## Films with (001) faces and their calculated work function and density of states near the Fermi level

Listed here are 14 films with (001) faces together with their work function and density of states near the Fermi level, which were computed with PBEsol using SIESTA 5.4.2. Each structure entered these calculations after a prior relaxation with r2SCAN.

```
crystal         crystal structure    film  work function (eV)  DOS within 0.2 eV of the Fermi level (states/eV per atom)
LaBi(001)               rock salt  19.7 Å                3.56                                                       0.13
ZrTiSi4(001)                 C2/m  21.7 Å                4.11                                                       0.24
ZrN(001)                rock salt  20.5 Å                2.14                                                       0.35
Sr2VO4(001)                I4/mmm   6.3 Å                1.29                                                       0.38
NiSi(001)                    Pnma  13.8 Å                4.38                                                       0.40
SrSnP(001)                 P4/nmm   8.9 Å                4.51                                                       0.49
In2Ni3Bi2(001)               C2/m  15.4 Å                3.80                                                       0.51
CuPSe(001)                   Pnma   8.0 Å                4.95                                                       0.56
YGe3(001)                    Cmcm   5.8 Å                3.90                                                       0.58
CoWP(001)                    Pnma   6.7 Å                4.07                                                       0.65
CoNiB2(001)                P2_1/m   5.3 Å                4.36                                                       0.70
Pd4Se(001)                P-42_1c   5.6 Å                4.95                                                       0.87
NbPt8(001)                 I4/mmm   5.9 Å                5.15                                                       0.98
RhRu(001)                    C2/m   8.2 Å                4.99                                                       1.42
```

The work function and the density of states near the Fermi level tend to rise together: where the work function is larger, the density of states near the Fermi level is mostly higher too. The tendency does not hold for every pair. NiSi(001) has the larger work function (4.38 eV against 3.90 eV for YGe3(001)), yet its density of states near the Fermi level of 0.40 states/eV per atom is lower than that of YGe3(001), at 0.58 states/eV per atom. Pd4Se(001) and RhRu(001) nearly match in work function, at 4.95 eV and 4.99 eV, but not in density of states near the Fermi level, where they give 0.87 states/eV per atom and 1.42 states/eV per atom. The density of states near the Fermi level is highest for RhRu(001), at 1.42 states/eV per atom, and lowest for LaBi(001), at 0.13 states/eV per atom.